The table lists the elastic constant C33 and density of 8 crystals of space group P-6 that contain nitrogen. All values were calculated with SevenNet-l3i5 in SevenNet.

```
crystal      C33 (GPa)  density (g/cm³)
Ta3Al3N8           244            6.140
TiNbN2             542            6.194
Na3Ga2In3N6        127            5.037
ZrWN2              436           10.532
ZrCrN2             423            6.486
Ta2NbN3            550           11.736
ZrMoN2             435            7.527
Na3Sc3Ga2N6        216            3.671
```

Of all crystals in the table, Ta2NbN3 has the highest elastic constant C33, at 550 GPa. The lowest elastic constant C33 belongs to Na3Ga2In3N6, at 127 GPa. The elastic constant C33 and the density tend to go together. A higher elastic constant C33 mostly comes with a higher density. Compare TiNbN2 with ZrMoN2. The elastic constant C33 of TiNbN2 is higher, 542 GPa against 435 GPa. But the density of TiNbN2 is lower, 6.194 g/cm³ against 7.527 g/cm³.